The table lists the transverse speed of sound, Young's modulus and formation energy of 9 crystals that contain molybdenum, calculated with PET-OMat-S in UPET.

| crystal | structure | transverse speed of sound (km/s) | Young's modulus (GPa) | formation energy (eV/atom) |
|---|---|---|---|---|
| CrMoBi4 | P2 | 1.470 | 58.19 | 0.4278 |
| TiTaAlMo | F-43m | 2.136 | 112.02 | −0.2176 |
| HfTiV2Mo8 | Pmm2 | 2.281 | 129.46 | 0.1446 |
| Co5Mo3 | R32 | 2.530 | 169.78 | 0.1280 |
| Mn3PdIrMo3 | Pm | 2.778 | 230.17 | −0.0098 |
| TiCo2MoSi2 | Pmc2_1 | 4.079 | 290.64 | −0.6876 |
| VMoSi3Ge | Amm2 | 4.640 | 312.08 | −0.3399 |
| TaNbMo2P4 | Imm2 | 3.986 | 314.81 | −0.7932 |
| W3Mo5N8 | P3m1 | 4.208 | 520.43 | −0.4168 |

W3Mo5N8 has the highest Young's modulus in the table (520.43 GPa). The lowest belongs to CrMoBi4 (58.19 GPa). In most cases, a crystal with a higher transverse speed of sound also has a higher Young's modulus. Compared with TaNbMo2P4, TiCo2MoSi2 has the higher transverse speed of sound (4.079 km/s against 3.986 km/s) and still the lower Young's modulus (290.64 GPa against 314.81 GPa).

Some of these crystals exist only on paper, and calculations of this kind do not show which of them can be made.